Listed here are 8 crystals of space group C2/m that contain oxygen with their minimum direct gap and effective hole mass. I obtained every value from mBJ calculations run in VASP 6.6.1. The geometries come from a prior relaxation with PBE.

| crystal | minimum direct gap (eV) | hole mass (mₑ) |
|---|---|---|
| Al2O3 | 6.588 | 4.275 |
| Al2Ga2SnO8 | 4.522 | 3.247 |
| YGaO3 | 4.971 | 2.977 |
| HfTi2SiO8 | 2.836 | 2.690 |
| HgSiO3 | 1.655 | 2.223 |
| LuScO3 | 5.209 | 1.944 |
| SiGeSn2O8 | 2.689 | 1.824 |
| Bi4PIO4 | 1.011 | 0.856 |

As a rule, a larger effective hole mass goes with a larger minimum direct gap in this table, with some exceptions. Al2Ga2SnO8 goes against this. Its effective hole mass is larger than that of LuScO3 (3.247 mₑ against 1.944 mₑ), yet its minimum direct gap is smaller (4.522 eV against 5.209 eV).

The calculations do not establish that each of these crystals can be made, and some of them are purely hypothetical.